Crystals that contain gallium, calculated Young's modulus, elastic constant C13 and minimum optical phonon frequency

This table holds calculated values of the Young's modulus, elastic constant C13 and minimum optical phonon frequency for 10 crystals that contain gallium. All calculations used r2SCAN and were run in the unnamed code.

<table>
<tr><th>crystal</th><th>structure</th><th>Young's modulus (GPa)</th><th>C13 (GPa)</th><th>min. optical phonon at Γ (cm⁻¹)</th></tr>
<tr><td>Nb2GaC</td><td>P6_3/mmc</td><td>284.76</td><td>143.35</td><td>82.70</td></tr>
<tr><td>Al3GaIn2As6</td><td>P3m1</td><td>95.43</td><td>32.21</td><td>34.72</td></tr>
<tr><td>GaInCdTe4</td><td>I-4</td><td>40.84</td><td>21.13</td><td>48.55</td></tr>
<tr><td>ScGaIn2O6</td><td>P-6m2</td><td>190.02</td><td>118.71</td><td>80.46</td></tr>
<tr><td>Ga2CdO4</td><td>I-4</td><td>74.61</td><td>74.24</td><td>105.59</td></tr>
<tr><td>GaIn5SbP5</td><td>P3m1</td><td>79.78</td><td>33.27</td><td>27.32</td></tr>
<tr><td>GaCuO2</td><td>R-3m</td><td>177.23</td><td>106.46</td><td>132.89</td></tr>
<tr><td>Ta3GaRu2</td><td>P4/mmm</td><td>209.00</td><td>134.01</td><td>65.03</td></tr>
<tr><td>Ga5InAs6</td><td>P3m1</td><td>105.75</td><td>28.59</td><td>35.54</td></tr>
<tr><td>Al3GaO6</td><td>R-3</td><td>317.33</td><td>79.78</td><td>178.63</td></tr>
</table>

- In most cases, the crystal with the higher Young's modulus also has the higher elastic constant C13.
- An example that does not fit is Ga5InAs6, whose Young's modulus (105.75 GPa) is higher than that of Ga2CdO4 (74.61 GPa), although its elastic constant C13 (28.59 GPa) is lower than that of Ga2CdO4 (74.24 GPa).
- Comparing Al3GaO6 with ScGaIn2O6 gives another case of this kind. The Young's modulus is higher for Al3GaO6, 317.33 GPa against 190.02 GPa for ScGaIn2O6, but the elastic constant C13 of Al3GaO6, at 79.78 GPa, is lower than the 118.71 GPa found for ScGaIn2O6.
- Splitting the table helps here: 5 crystals contain indium, with a mean Young's modulus of 102.36 GPa, while the other crystals average 212.59 GPa.